Crystals that contain iodine: elastic constant C11 and static permittivity

This section reports the elastic constant C11 and static permittivity of 10 crystals that contain iodine. The values were computed at the PBE+D3(BJ) level using VASP 6.6.1.

```
crystal    structure  C11 (GPa)  static relative permittivity
Bi2IBrO2        P4mm     109.58                          42.3
HfAsI           P3m1      92.03                          20.3
AsI3           P-31m      36.94                          21.7
ScI3           P-31m      36.12                           9.6
SbI3           P-31m      27.66                          17.5
SnPb3I8        P-3m1      27.50                          18.0
BiSbI3Cl3         P3      26.77                          17.1
BiI3           P-31m      24.59                          14.0
CsI        CsCl type      23.83                           7.5
SbAsI3Cl3         P3      18.07                          12.9
```

The elastic constant C11 ranges from 18.07 GPa for SbAsI3Cl3 to 109.58 GPa for Bi2IBrO2. The table shows a tendency for the elastic constant C11 to grow as the static permittivity grows. BiSbI3Cl3 and ScI3 run against this tendency. BiSbI3Cl3 has the higher static permittivity (17.1 against 9.6), yet its elastic constant C11 is lower (26.77 GPa against 36.12 GPa). In the sequence AsI3 36.94 GPa, SbI3 27.66 GPa, BiI3 24.59 GPa, each replacement down the group lowers the elastic constant C11.